For 10 crystals that contain beryllium, the table shows elastic constant C12, band gap, elastic constant C11 and mean nearest-neighbour distance. These are results of LDA calculations run in GPAW 26.7.0.

```
crystal	C12 (GPa)	band gap (eV)	C11 (GPa)	mean nearest-neighbour distance (Å)
BeCd2Te2S (I-4m2)	30.46	0.9	93.3	2.4741
BeCd2Se3 (I-4m2)	36.11	1.0	97.5	2.4244
BeTe (zinc blende)	43.07	1.8	105.8	2.4056
BeHgS2 (P-4m2)	42.86	1.1	124.7	2.2175
Be2AsI (P3m1)	44.93	1.1	134.3	2.2385
Be2CdS3 (I-4m2)	37.78	2.6	149.6	2.1638
Be2Ge (antifluorite)	79.69	0.0	149.8	2.2944
Be2CuAs2 (P-3m1)	70.37	0.0	151.2	2.2724
TiBeSi (P6_3/mmc)	77.18	0.0	331.9	2.2742
TaBeSi (P6_3/mmc)	120.68	0.0	372.5	2.2802
```

The elastic constant C12 ranges from 30.46 GPa for BeCd2Te2S to 120.68 GPa for TaBeSi. On the whole, the elastic constant C11 is higher where the elastic constant C12 is higher.

BeTe and Be2CdS3 are an exception. The elastic constant C12 of BeTe, 43.07 GPa, exceeds that of Be2CdS3, 37.78 GPa, yet the elastic constant C11 of BeTe is lower: 105.8 GPa against 149.6 GPa. Among the crystals, the 3 that contain cadmium average 34.78 GPa in elastic constant C12. The others average 68.40 GPa.

The band gaps here come from LDA, which usually gives smaller values than measurement.